The table lists formation energy and lattice parameter a for 6 crystals of space group Pmc2_1 that contain arsenic, calculated with PBEsol in the unnamed code.

| crystal | formation energy (eV/atom) | a (Å) |
|---|---|---|
| VCrAs2 | −0.3807 | 3.245 |
| GaInSbAs | −0.1240 | 4.274 |
| GaInAsN | −0.1551 | 3.807 |
| MnCrAs2 | −0.2610 | 3.249 |
| GaInAsP | −0.2647 | 4.065 |
| GaInAs2 | −0.2351 | 4.128 |

Of the crystals listed, GaInSbAs has the largest lattice parameter a and VCrAs2 the smallest. Lattice parameter a and formation energy tend to rise together: where lattice parameter a is larger, formation energy is mostly higher. One exception: GaInAsP, with lattice parameter a 4.065 Å, has a formation energy of −0.2647 eV/atom, while GaInAsN, with lattice parameter a 3.807 Å, has −0.1551 eV/atom. So GaInAsP has the larger lattice parameter a but its formation energy is lower. VCrAs2 and MnCrAs2 have nearly the same lattice parameter a (3.245 Å and 3.249 Å) but clearly different formation energies (−0.3807 eV/atom and −0.2610 eV/atom).